## A table of density and volume per atom for crystals of the CsCl type

We calculated the density and volume per atom of 6 crystals of the CsCl type with PBE in VASP and list the results below. The column of mean atomic mass is fixed by the composition and does not depend on the calculations.

| crystal | density (g/cm³) | volume per atom (Å³) | mean atomic mass (u) |
|---|---|---|---|
| SrCa | 2.2 | 48.0 | 63.85 |
| NaLu | 5.4 | 30.6 | 98.98 |
| CrI | 5.5 | 27.0 | 89.45 |
| LiY | 3.1 | 25.7 | 47.92 |
| OsSb | 14.5 | 17.8 | 156.00 |
| HgO | 13.0 | 13.9 | 108.29 |

SrCa has the largest volume per atom in the table, at 48.0 Å³, and HgO the smallest, at 13.9 Å³. The density broadly decreases as the volume per atom increases across the table. One departure from this trend concerns NaLu and LiY. Although the volume per atom of NaLu is larger (30.6 Å³ versus 25.7 Å³), its density is higher (5.4 g/cm³ versus 3.1 g/cm³). Density is mean atomic mass divided by volume per atom, so the heavier atoms of NaLu (98.98 u on average, against 47.92 u for LiY) make it denser than LiY even though each of its atoms occupies more volume.